Calculated mean nearest-neighbour distance and formation energy of crystals of three elements

Using SevenNet and SevenNet-l3i5, we obtained the mean nearest-neighbour distance and formation energy of 8 crystals of three elements, listed in the table that follows. The mean atomic mass needs no calculation beyond the formula of each crystal.

<table>
<tr><th>crystal</th><th>mean nearest-neighbour distance (Å)</th><th>formation energy (eV/atom)</th><th>mean atomic mass (u)</th></tr>
<tr><td>MgZnCu (Imma)</td><td>2.667</td><td>-0.20</td><td>51.08</td></tr>
<tr><td>CrW2N3 (P-6m2)</td><td>2.140</td><td>-0.31</td><td>76.95</td></tr>
<tr><td>Y3AlC (Pm-3m)</td><td>2.649</td><td>-0.46</td><td>61.14</td></tr>
<tr><td>ZrTi3Si4 (Pmmm)</td><td>2.660</td><td>-0.53</td><td>43.40</td></tr>
<tr><td>MgCdTe2 (I-42d)</td><td>2.830</td><td>-0.68</td><td>97.98</td></tr>
<tr><td>LiInS2 (Pna2_1)</td><td>2.472</td><td>-0.95</td><td>46.47</td></tr>
<tr><td>Zr3Te2S (R32)</td><td>2.825</td><td>-1.02</td><td>93.49</td></tr>
<tr><td>LiAsO3 (R-3)</td><td>1.890</td><td>-1.57</td><td>25.97</td></tr>
</table>

Knowing the formation energy of a crystal in this set says little about its mean atomic mass. At the top end of the formation energy values sits MgZnCu with -0.20 eV/atom. At the bottom end is LiAsO3 with -1.57 eV/atom.